**Overview of band gaps in crystals of space group C2**

GPAW calculations at the HSE06@PBE level provide the band gaps listed here for 11 crystals of space group C2. Before these calculations, all structures were relaxed with PBE. Unlike the other columns, the mean atomic mass comes directly from the formula.

| crystal | mean atomic mass (u) | band gap (eV) |
|---|---|---|
| Li4AlGa3O8 | 24 | 5.1 |
| Si4Ge3CO16 | 25 | 6.2 |
| Al3As2PO12 | 25 | 6.0 |
| Si2SnO6 | 30 | 5.1 |
| Si2SnS6 | 41 | 2.4 |
| LaLuNb2O8 | 52 | 5.7 |
| SiSn3S8 | 53 | 2.6 |
| Al5Sb2As2P | 56 | 1.8 |
| Si2SnSe6 | 72 | 1.5 |
| Ga2Ag2TeS3 | 72 | 1.7 |
| Al3GaIn2Sb6 | 93 | 0.9 |

Of all entries, Si4Ge3CO16 has the largest band gap, at 6.2 eV, and Al3GaIn2Sb6 the smallest, at 0.9 eV. Crystals with a larger band gap mostly have a lower mean atomic mass. Not every pair follows this. For Si4Ge3CO16, the band gap is larger than for Li4AlGa3O8 (6.2 eV against 5.1 eV), but the mean atomic mass is higher (25 u against 24 u).